### Computed values of refractive indices at 589 nm with excitons for crystals of four elements

The following table holds calculated refractive indices at 589 nm with excitons for 13 crystals of four elements. The calculations used HSE06+BSE and were run in VASP 6.6.1. The geometries come from an earlier relaxation with HSE06. The mean atomic mass is not a result of the calculations but follows directly from the formula.

| crystal | refractive index at 589 nm, with excitons | mean atomic mass (u) |
|---|---|---|
| Ba2TaBiO6 (C2/m) | 2.45 | 76 |
| CaHf2PbO6 (Imm2) | 2.43 | 70 |
| BaHf2PbO6 (Imm2) | 2.39 | 80 |
| Ba3Zr2TiO9 (P-3m1) | 2.34 | 52 |
| Ba2ZrTiO6 (P4mm) | 2.27 | 51 |
| ScAlIn2O6 (C2/m) | 2.19 | 40 |
| BaSrHf2O6 (Imm2) | 2.15 | 68 |
| La2ScAlO6 (C2/m) | 2.13 | 45 |
| Ba2TaAlO6 (Fm-3m) | 2.13 | 58 |
| ScAlGa2O6 (C2/m) | 2.07 | 31 |
| Zn2SiSnO6 (R3) | 2.00 | 37 |
| SiGeSn2O8 (I-4m2) | 2.00 | 39 |
| SiGe2SnO8 (Immm) | 1.95 | 35 |

The highest refractive index at 589 nm with excitons in the table belongs to Ba2TaBiO6, the lowest refractive index at 589 nm with excitons to SiGe2SnO8. The refractive index at 589 nm with excitons and the mean atomic mass mostly rise together: crystals with a higher refractive index at 589 nm with excitons usually show a higher mean atomic mass. Compare ScAlIn2O6 and Ba2TaAlO6: the first has the higher refractive index at 589 nm with excitons, 2.19 against 2.13, but its mean atomic mass is lower, 40 u against 58 u. The 3 crystals that contain silicon have a mean refractive index at 589 nm with excitons of 1.98, the others one of 2.25.